For 6 crystals of space group Pmmn that contain nitrogen, the lattice parameter a and lattice parameter b were calculated with SevenNet-0 using SevenNet, and the results are given below.

| crystal | a (Å) | b (Å) |
|---|---|---|
| Hf2CN | 3.256 | 4.586 |
| ZrTiN2 | 3.148 | 4.454 |
| ScInN2 | 3.270 | 4.638 |
| HfTiN2 | 3.131 | 4.403 |
| ZrHfN2 | 3.172 | 5.483 |
| Ti2CN | 3.024 | 4.308 |

As a tendency, the lattice parameter a increases with the lattice parameter b, so crystals with a larger lattice parameter b mostly show a larger lattice parameter a. Compared with Hf2CN, ZrHfN2 has a larger lattice parameter b (5.483 Å against 4.586 Å) but a smaller lattice parameter a (3.172 Å against 3.256 Å), which runs against the trend.